## Crystals that contain antimony: elastic constant C13, minimum optical phonon frequency and Young's modulus

In this exercise we work with 6 crystals that contain antimony, whose elastic constant C13, minimum optical phonon frequency and Young's modulus were computed at the r2SCAN+rVV10 level in VASP 6.6.1.

```
crystal            C13 (GPa)  min. optical phonon at Γ (cm⁻¹)  Young's modulus (GPa)
InAlSb2 (P-4m2)        39.69                            49.56                   68.2
AlGa2SbAs2 (P3m1)      32.74                            33.81                   98.4
Al3SbAs2 (I-4m2)       52.48                            75.09                   99.5
AlGa2SbP2 (P3m1)       36.40                            41.77                  113.3
InBSbP (R3m)           36.96                            66.21                  121.7
NiSb2O6 (P-31m)        86.36                           110.16                  197.6
```

Minimum optical phonon frequency and elastic constant C13 tend to move together here, a higher minimum optical phonon frequency mostly coming with a higher elastic constant C13. Against the tendency, InBSbP combines a higher minimum optical phonon frequency than InAlSb2 (66.21 cm⁻¹ against 49.56 cm⁻¹) with an elastic constant C13 that is lower (36.96 GPa against 39.69 GPa). Reading down the column, NiSb2O6 has the highest minimum optical phonon frequency, 110.16 cm⁻¹, and AlGa2SbAs2 the lowest, 33.81 cm⁻¹.